**Table of defect formation energy, maximum shift of a host atom and maximum gap near the Fermi level for point defects in crystals that contain aluminium**

This table holds calculated defect formation energy, maximum shift of a host atom and maximum gap near the Fermi level for 9 point defects in crystals that contain aluminium. I ran the calculations in the unnamed plane-wave code at the LDA level.

| crystal | crystal structure | defect | defect formation energy (eV) | max. shift of a host atom (Å) | max. gap near the Fermi level (eV) |
|---|---|---|---|---|---|
| AlGaCu2Se4 | I-4 | Se interstitial, cell of 41 atoms | 2.2 | 1.3 | 0.58 |
| ScAlN2 | P3m1 | Sc interstitial, cell of 37 atoms | 4.9 | 0.6 | 1.72 |
| Al2AsP | R3m | P vacancy, cell of 51 atoms | 4.2 | 0.6 | 0.89 |
| Al4C3 | R-3m | Al vacancy (site 2 of 2), cell of 27 atoms | 4.7 | 0.3 | 1.75 |
| Al3GaO6 | R3 | Al vacancy (site 3 of 3), cell of 39 atoms | 12.9 | 0.3 | 4.85 |
| ScAlGaInO6 | R3 | Al-on-Sc antisite, cell of 40 atoms | 1.6 | 0.2 | 3.23 |
| AlP | zinc blende | P vacancy, cell of 53 atoms | 3.0 | 0.2 | 1.06 |
| MgAl2O4 | spinel | Mg vacancy, cell of 27 atoms | 9.5 | 0.1 | 4.96 |
| AlGaO3 | R3c | Ga-on-Al antisite, cell of 40 atoms | 3.2 | 0.1 | 4.17 |

Crystals with a larger maximum gap near the Fermi level mostly have a smaller maximum shift of a host atom. I note the Al vacancy in Al4C3 and the P vacancy in AlP as one departure from the rule. The maximum gap near the Fermi level of the Al vacancy in Al4C3 (1.75 eV) is larger than that of the P vacancy in AlP (1.06 eV), and still its maximum shift of a host atom, 0.3 Å, is larger than 0.2 Å. The tendency likewise fails for the Al vacancy in Al3GaO6 and the Al-on-Sc antisite in ScAlGaInO6. With 4.85 eV, the Al vacancy in Al3GaO6 has the larger maximum gap near the Fermi level of the two (the Al-on-Sc antisite in ScAlGaInO6: 3.23 eV), and still its maximum shift of a host atom of 0.3 Å is larger than the 0.2 Å of the Al-on-Sc antisite in ScAlGaInO6. The maximum gap near the Fermi level ranges from 0.58 eV for the Se interstitial in AlGaCu2Se4 to 4.96 eV for the Mg vacancy in MgAl2O4. A mean maximum gap near the Fermi level of 4.30 eV is found for the 4 crystals that contain oxygen, against 1.20 eV for the remaining ones.

All defects are treated as neutral. Their energies refer to exchange of atoms with the pure elements.